Summary of density of states near the Fermi level, mean nearest-neighbour distance, work function and surface energy for films with (11-20) faces that contain carbon

Calculations with r2SCAN in the unnamed code gave the density of states near the Fermi level, mean nearest-neighbour distance, work function and surface energy listed here for 19 films with (11-20) faces that contain carbon.

```json
[
  {"crystal": "Ta6C2N(11-20)", "crystal structure": "P312", "film": "5.4 Å", "DOS within 0.2 eV of the Fermi level (states/eV per atom)": 0.7, "mean nearest-neighbour distance (Å)": 2.0821, "work function (eV)": 3.767, "surface energy (J/m²)": 3.63},
  {"crystal": "TiTaC(11-20)", "crystal structure": "P3m1", "film": "7.6 Å", "DOS within 0.2 eV of the Fermi level (states/eV per atom)": 0.7, "mean nearest-neighbour distance (Å)": 2.0757, "work function (eV)": 3.338, "surface energy (J/m²)": 3.18},
  {"crystal": "Ta2AlC(11-20)", "crystal structure": "P6_3/mmc", "film": "7.7 Å", "DOS within 0.2 eV of the Fermi level (states/eV per atom)": 0.6, "mean nearest-neighbour distance (Å)": 2.2853, "work function (eV)": 3.792, "surface energy (J/m²)": 2.99},
  {"crystal": "TiAl2W3C2(11-20)", "crystal structure": "P3m1", "film": "7.5 Å", "DOS within 0.2 eV of the Fermi level (states/eV per atom)": 0.6, "mean nearest-neighbour distance (Å)": 2.2142, "work function (eV)": 3.962, "surface energy (J/m²)": 2.66},
  {"crystal": "TiV2C2(11-20)", "crystal structure": "R-3m", "film": "10.3 Å", "DOS within 0.2 eV of the Fermi level (states/eV per atom)": 0.6, "mean nearest-neighbour distance (Å)": 1.9848, "work function (eV)": 3.475, "surface energy (J/m²)": 3.47},
  {"crystal": "TaNbC(11-20)", "crystal structure": "P3m1", "film": "7.8 Å", "DOS within 0.2 eV of the Fermi level (states/eV per atom)": 0.6, "mean nearest-neighbour distance (Å)": 2.1177, "work function (eV)": 3.458, "surface energy (J/m²)": 3.44},
  {"crystal": "TiMo3C2N2(11-20)", "crystal structure": "P-3m1", "film": "7.1 Å", "DOS within 0.2 eV of the Fermi level (states/eV per atom)": 0.5, "mean nearest-neighbour distance (Å)": 2.0687, "work function (eV)": 3.882, "surface energy (J/m²)": 3.11},
  {"crystal": "HfMoCN(11-20)", "crystal structure": "P3m1", "film": "8.9 Å", "DOS within 0.2 eV of the Fermi level (states/eV per atom)": 0.5, "mean nearest-neighbour distance (Å)": 2.1127, "work function (eV)": 4.059, "surface energy (J/m²)": 2.78},
  {"crystal": "TiMoC2(11-20)", "crystal structure": "P-6m2", "film": "7.1 Å", "DOS within 0.2 eV of the Fermi level (states/eV per atom)": 0.5, "mean nearest-neighbour distance (Å)": 2.0171, "work function (eV)": 3.938, "surface energy (J/m²)": 2.30},
  {"crystal": "Ta2CS(11-20)", "crystal structure": "R-3m", "film": "4.9 Å", "DOS within 0.2 eV of the Fermi level (states/eV per atom)": 0.5, "mean nearest-neighbour distance (Å)": 2.2300, "work function (eV)": 3.933, "surface energy (J/m²)": 2.00},
  {"crystal": "SiSn2C(11-20)", "crystal structure": "R3m", "film": "5.8 Å", "DOS within 0.2 eV of the Fermi level (states/eV per atom)": 0.5, "mean nearest-neighbour distance (Å)": 2.1083, "work function (eV)": 4.663, "surface energy (J/m²)": 0.78},
  {"crystal": "ZrV2CN2(11-20)", "crystal structure": "P3m1", "film": "9.1 Å", "DOS within 0.2 eV of the Fermi level (states/eV per atom)": 0.5, "mean nearest-neighbour distance (Å)": 1.9722, "work function (eV)": 3.263, "surface energy (J/m²)": 2.16},
  {"crystal": "Ti2CS(11-20)", "crystal structure": "P6_3/mmc", "film": "7.9 Å", "DOS within 0.2 eV of the Fermi level (states/eV per atom)": 0.5, "mean nearest-neighbour distance (Å)": 2.1634, "work function (eV)": 3.813, "surface energy (J/m²)": 2.36},
  {"crystal": "TiNbCN(11-20)", "crystal structure": "R3m", "film": "6.1 Å", "DOS within 0.2 eV of the Fermi level (states/eV per atom)": 0.4, "mean nearest-neighbour distance (Å)": 2.0370, "work function (eV)": 3.676, "surface energy (J/m²)": 3.07},
  {"crystal": "MoSiC2(11-20)", "crystal structure": "P6_3mc", "film": "7.7 Å", "DOS within 0.2 eV of the Fermi level (states/eV per atom)": 0.4, "mean nearest-neighbour distance (Å)": 1.8841, "work function (eV)": 4.592, "surface energy (J/m²)": 1.96},
  {"crystal": "HfNb2VC4(11-20)", "crystal structure": "R3m", "film": "6.3 Å", "DOS within 0.2 eV of the Fermi level (states/eV per atom)": 0.4, "mean nearest-neighbour distance (Å)": 2.0555, "work function (eV)": 3.751, "surface energy (J/m²)": 3.22},
  {"crystal": "Si3SnC2(11-20)", "crystal structure": "P3m1", "film": "5.3 Å", "DOS within 0.2 eV of the Fermi level (states/eV per atom)": 0.4, "mean nearest-neighbour distance (Å)": 1.9399, "work function (eV)": 4.811, "surface energy (J/m²)": 0.90},
  {"crystal": "Si3Ge2SnC2(11-20)", "crystal structure": "P3m1", "film": "5.4 Å", "DOS within 0.2 eV of the Fermi level (states/eV per atom)": 0.3, "mean nearest-neighbour distance (Å)": 2.0563, "work function (eV)": 4.820, "surface energy (J/m²)": 0.88},
  {"crystal": "TaSi2SnC2(11-20)", "crystal structure": "P3m1", "film": "9.3 Å", "DOS within 0.2 eV of the Fermi level (states/eV per atom)": 0.2, "mean nearest-neighbour distance (Å)": 2.0267, "work function (eV)": 4.538, "surface energy (J/m²)": 1.57}
]
```

Si3Ge2SnC2(11-20) had the largest work function, 4.820 eV, and ZrV2CN2(11-20) the smallest, 3.263 eV. A larger work function tended to go with a lower surface energy. TiMo3C2N2(11-20) and ZrV2CN2(11-20) went against this. TiMo3C2N2(11-20) had the larger work function, 3.882 eV against 3.263 eV, but its surface energy, 3.11 J/m², was higher than the 2.16 J/m² of ZrV2CN2(11-20). The tendency also failed for Ta6C2N(11-20) and TiTaC(11-20). Here Ta6C2N(11-20) was the crystal with the larger work function, 3.767 eV compared with 3.338 eV, and still its surface energy was higher than that of TiTaC(11-20): 3.63 J/m² against 3.18 J/m². A close match in work function between Ta6C2N(11-20) and Ti2CS(11-20), 3.767 eV and 3.813 eV, did not carry over to the surface energy, which was 3.63 J/m² and 2.36 J/m².